### Calculated band gaps of crystals that contain tellurium

This page gathers band gaps for 9 crystals that contain tellurium. None of these numbers are measured. They come from PBE0@PBE calculations run in GPAW. We did not relax the structures with the same method. They had already been relaxed with rVV10. We list the mean atomic mass for reference. It is obtained from the formula alone.

\begin{tabular}{lrr}
\hline
crystal & band gap (eV) & mean atomic mass (u) \\
\hline
Ge3SnTe2Se2 (Pm) & 1.45 & 93.72 \\
MoTe2 (R3m) & 1.75 & 117.05 \\
W2Te3Se (P3m1) & 1.77 & 138.24 \\
Ge7SnTe8 (Cm) & 1.40 & 102.99 \\
WMoTe4 (C2/m) & 1.81 & 131.70 \\
GaAsP2Te6 (R3) & 1.16 & 97.22 \\
WMoTe4 (Pmma) & 1.80 & 131.70 \\
WTe2 (R3m) & 1.89 & 146.35 \\
MoTe2 (P6\_3/mmc) & 1.72 & 117.05 \\
\hline
\end{tabular}

If you compare pairs of crystals, the one with the larger band gap mostly also has the higher mean atomic mass. The tendency does not hold for WMoTe4 (C2/m) and W2Te3Se. The band gap of WMoTe4 (C2/m) is 1.81 eV and that of W2Te3Se is 1.77 eV, but the mean atomic mass of WMoTe4 (C2/m) (131.70 u) is lower than that of W2Te3Se (138.24 u). The largest band gap in the table belongs to WTe2 (1.89 eV). The smallest band gap belongs to GaAsP2Te6 (1.16 eV). Crystals that contain tungsten (4 of them) have a mean band gap of 1.82 eV, whereas the other crystals average 1.50 eV.